# Computed values for crystals of space group Cm: transverse speed of sound, estimated Vickers hardness and mean nearest-neighbour distance

Below are the transverse speed of sound, estimated Vickers hardness and mean nearest-neighbour distance of 18 crystals of space group Cm. None of these numbers comes from experiment. They were all calculated in SevenNet 0.13.0 at the SevenNet-l3i5 level.

```
crystal        transverse speed of sound (km/s)  estimated Vickers hardness (GPa)  mean nearest-neighbour distance (Å)
Si2GeSn5                                    1.9                                 3                                2.649
AlGa2InSbAs3                                2.2                                 4                                2.535
Al3GaInAs5                                  2.6                                 4                                2.503
Al2GaBAs4                                   2.7                                 5                                2.293
Al3Ga3As5P                                  2.8                                 5                                2.448
Si4Ge5Sn                                    2.8                                 5                                2.443
Al2B2SbAs3                                  2.7                                 5                                2.234
Ga7SbAs2P4                                  2.7                                 5                                2.414
Al7SbAs2P4                                  3.3                                 5                                2.416
Al2GaIn5As2P6                               2.8                                 5                                2.489
Ga4In2AsP5                                  2.9                                 5                                2.420
AlGa5P3N3                                   2.9                                 6                                2.059
Al3Ga3AsP5                                  3.4                                 6                                2.383
AlGa5P5N                                    3.1                                 6                                2.250
Si3GeC2                                     3.8                                 8                                1.979
Al6PN5                                      5.1                                12                                1.938
AlB5P6                                      5.4                                13                                1.986
AlGa5N6                                     4.2                                15                                1.945
```

Start with the extremes. AlB5P6 has the highest transverse speed of sound in the table, at 5.4 km/s. Si2GeSn5 has the lowest, at 1.9 km/s. Now compare transverse speed of sound and estimated Vickers hardness. Crystals with a higher transverse speed of sound mostly have a higher estimated Vickers hardness as well. This is a tendency, not a strict rule. Here is a case that breaks the rule. Al7SbAs2P4 has a transverse speed of sound of 3.3 km/s, AlGa5P3N3 one of 2.9 km/s. So the transverse speed of sound is higher for Al7SbAs2P4. Its estimated Vickers hardness is 5 GPa, though, and that is lower than 6 GPa for AlGa5P3N3. Split the table in two. The 10 crystals that contain arsenic have a mean transverse speed of sound of 2.8 km/s. The others have a mean of 3.6 km/s.